The effective hole mass, density, formation energy and minimum direct gap given here for 11 crystals of space group P-3m1 are results of r2SCAN calculations run in the unnamed code.

```
crystal     hole mass (mₑ)  density (g/cm³)  formation energy (eV/atom)  minimum direct gap (eV)
GaInN2               0.629             6.75                      -0.086                    1.110
InAlN2               0.960             5.62                      -0.575                    1.891
CdPb2SeS2            0.479             7.34                      -0.676                    1.109
Mg2SnSe3             0.358             4.88                      -1.064                    1.346
Sr2MgS3              0.557             3.41                      -2.153                    3.652
ScAlAg2O4            0.810             5.90                      -2.279                    2.798
Zr3SnPb2O9           0.531             7.26                      -2.599                    2.644
TiSiO4               1.176             1.93                      -3.029                    3.765
Ba2Ti3PbO9           0.830             6.78                      -3.108                    2.457
YScAl2O6             1.193             4.27                      -3.527                    4.988
LuScAl2O6            1.167             5.68                      -3.544                    4.903
```

In general, the formation energy is lower where the minimum direct gap is larger. Compared with Ba2Ti3PbO9, Sr2MgS3 goes against the tendency. Its minimum direct gap is larger (3.652 eV against 2.457 eV), but its formation energy is higher (-2.153 eV/atom against -3.108 eV/atom). Crystals that contain oxygen, 6 in number, have a mean formation energy of -3.014 eV/atom, while the rest average -0.911 eV/atom. GaInN2 has the highest formation energy in the set, -0.086 eV/atom, while LuScAl2O6 has the lowest formation energy, -3.544 eV/atom.